I calculated the density, mean nearest-neighbour distance and band gap of 10 crystals that contain arsenic with PBEsol+SOC, using VASP 6.6.1, and collected the results in the table below.

\begin{tabular}{lrrrr}
\hline
crystal & structure & density (g/cm³) & mean nearest-neighbour distance (Å) & band gap (eV) \\
\hline
Mo2BAs & P-6m2 & 8.695 & 2.3391 & 0.0 \\
Mo2SbAs & P-6m2 & 9.249 & 2.5827 & 0.0 \\
Mo2AsP & P-6m2 & 8.273 & 2.4630 & 0.0 \\
WAs2 & P6\_3/mmc & 9.744 & 2.4647 & 0.0 \\
GaAs & zinc blende & 5.299 & 2.4507 & 0.3 \\
Al2SbAs & P-4m2 & 4.000 & 2.5345 & 0.4 \\
Mg4As2Se & P-6m2 & 2.855 & 2.5402 & 0.5 \\
Mg4As2S & P-6m2 & 2.550 & 2.4998 & 0.5 \\
Mg4As2Te & P-6m2 & 3.022 & 2.5847 & 0.7 \\
AlAs & zinc blende & 3.690 & 2.4602 & 1.2 \\
\hline
\end{tabular}

Crystals with a higher density mostly have a smaller band gap. AlAs has a higher density than Mg4As2S (3.690 g/cm³ against 2.550 g/cm³), yet its band gap is larger (1.2 eV against 0.5 eV). Averaged over the 3 crystals that contain molybdenum, the band gap is 0.0 eV. For the rest it is 0.5 eV.